This table holds mean nearest-neighbour distance and density of states near the Fermi level for 10 crystals that contain carbon. The values come from LDA calculations run in GPAW.

| crystal | structure | mean nearest-neighbour distance (Å) | DOS within 0.2 eV of the Fermi level (states/eV per atom) |
|---|---|---|---|
| Si3Ge2PbC2 | P3m1 | 2.0999 | 0.21 |
| Zn3TeC | Pmmm | 2.1502 | 0.21 |
| Al3InC3 | P-6m2 | 2.0018 | 0.27 |
| SiGe2C | P3m1 | 2.0941 | 0.28 |
| HfNbC2 | P4/mmm | 2.2401 | 0.29 |
| TaSiC2 | Pmm2 | 1.8000 | 0.34 |
| Ti4AlGeC2 | P-6m2 | 2.2531 | 0.38 |
| TaNbVC3 | P3m1 | 2.1402 | 0.40 |
| Zr3C2 | P-3m1 | 2.2489 | 0.48 |
| NbV3C4 | Pm-3m | 2.0964 | 0.53 |

A close match in mean nearest-neighbour distance does not mean a close density of states near the Fermi level: Zn3TeC (2.1502 Å, 0.21 states/eV per atom) and TaNbVC3 (2.1402 Å, 0.40 states/eV per atom) show this. We see no clear relation between the mean nearest-neighbour distance and the density of states near the Fermi level here. Of the crystals in the table, 3 contain niobium. Their mean density of states near the Fermi level is 0.41 states/eV per atom, and that of the others is 0.31 states/eV per atom.